## Crystals that contain silicon: minimum direct gaps

The values in the following table, the minimum direct gaps of 11 crystals that contain silicon, were obtained from PBEsol+D3(BJ) calculations in GPAW 26.7.0. All structures had been relaxed with r2SCAN before the properties were calculated with a different method. The mean atomic mass needs no calculation of the crystal, since it follows from the formula alone.

| crystal | mean atomic mass (u) | minimum direct gap (eV) |
|---|---|---|
| Li2SiO3 (Cmc2_1) | 15 | 5.6 |
| Cu2HgSiTeSeS2 (Cm) | 78 | 0.4 |
| Na2SrSiS4 (I-42m) | 36 | 3.0 |
| SnSiO4 (P-6m2) | 35 | 2.8 |
| CdCu2SiSe4 (I-42m) | 73 | 0.3 |
| ZnSi2SnO6 (C2/c) | 34 | 3.3 |
| Si6GeC5 (P31m) | 25 | 1.4 |
| SiGe7 (Amm2) | 67 | 0.2 |
| SnSiO4 (P-42_1m) | 35 | 2.1 |
| MgSiO3 (Cmcm) | 20 | 5.1 |
| CaCdSi2O6 (C2/c) | 30 | 3.8 |

Crystals with a larger minimum direct gap tend to have a lower mean atomic mass. Na2SrSiS4 and Si6GeC5 provide a counterexample. The minimum direct gap of Na2SrSiS4 is larger (3.0 eV against 1.4 eV), but the mean atomic mass of Na2SrSiS4 is higher (36 u against 25 u). The minimum direct gap ranges from 0.2 eV for SiGe7 up to 5.6 eV for Li2SiO3. Averaged over the 6 crystals that contain oxygen, the minimum direct gap comes to 3.8 eV. For the remaining crystals the mean is 1.1 eV.